Project table of films with (0001) faces with band gap, surface energy and mean nearest-neighbour distance

We ran PBE+D3(BJ) calculations in CP2K on 9 films with (0001) faces and collected their band gap, surface energy and mean nearest-neighbour distance in the table below.

| crystal | crystal structure | film | band gap (eV) | surface energy (J/m²) | mean nearest-neighbour distance (Å) |
|---|---|---|---|---|---|
| BaSn3(0001) | P6_3/mmc | 8.1 Å | 0.000 | 0.6 | 3.25 |
| Te(0001) | P3_121 | 8.0 Å | 0.000 | 0.9 | 3.03 |
| In2O3(0001) | R-3c | 9.8 Å | 1.307 | 1.3 | 2.11 |
| SnO2(0001) | P3_121 | 10.4 Å | 1.539 | 1.0 | 1.96 |
| AlGaO3(0001) | R-3 | 8.8 Å | 3.526 | 1.4 | 1.87 |
| Ge3N4(0001) | P6_3/m | 7.8 Å | 0.660 | 2.2 | 1.81 |
| GeO2(0001) | P3_221 | 5.7 Å | 1.943 | 1.7 | 1.72 |
| Si3N4(0001) | P6_3/m | 4.4 Å | 1.365 | 3.2 | 1.67 |
| SiO2(0001) | P3_221 | 5.5 Å | 3.686 | 2.4 | 1.58 |

There is a rough trend in the table: a larger mean nearest-neighbour distance mostly comes with a lower surface energy. For In2O3(0001) and SnO2(0001) the rule breaks down. The mean nearest-neighbour distance is 2.11 Å for In2O3(0001) and 1.96 Å for SnO2(0001), while the surface energy is 1.3 J/m² for In2O3(0001) and 1.0 J/m² for SnO2(0001), so the surface energy of In2O3(0001) is higher.